A look at density, band gap and volume per atom in crystals that contain selenium

What follows are the calculated density, band gap and volume per atom of 8 crystals that contain selenium. The method was PBE, and the program was VASP. Unlike the other columns, the mean atomic mass is not a calculated value. It is read off the formula.

| crystal | density (g/cm³) | band gap (eV) | mean atomic mass (u) | volume per atom (Å³) |
|---|---|---|---|---|
| RhSe2 (Pa-3) | 7.70 | 0.00 | 86.95 | 18.76 |
| Ge4SeS3 (Pm-3m) | 4.65 | 0.00 | 58.21 | 20.77 |
| Mg2Zn2SeS3 (Pm) | 3.27 | 1.96 | 44.32 | 22.49 |
| Zr3TiSe8 (Amm2) | 4.47 | 0.51 | 79.44 | 29.54 |
| SnPb4Se5 (R-3m) | 7.53 | 0.23 | 134.24 | 29.61 |
| Ga2Tl2Te3Se (Cmmm) | 6.70 | 0.51 | 126.25 | 31.29 |
| GeSnSe4 (I-4) | 4.38 | 1.40 | 84.54 | 32.03 |
| Rb3KSe2Br12 (P-4m2) | 3.71 | 1.74 | 78.46 | 35.14 |

As a rule, the density is lower where the band gap is larger. The tendency does not hold for SnPb4Se5 and Ge4SeS3. Of the two, SnPb4Se5 has the larger band gap, at 0.23 eV compared with 0.00 eV. But its density of 7.53 g/cm³ is higher than the 4.65 g/cm³ of Ge4SeS3. PBE usually gives volumes slightly larger than measured ones. Its densities therefore come out slightly too low. Computing a crystal's properties does not show that it can be made. Several of these crystals exist only on paper.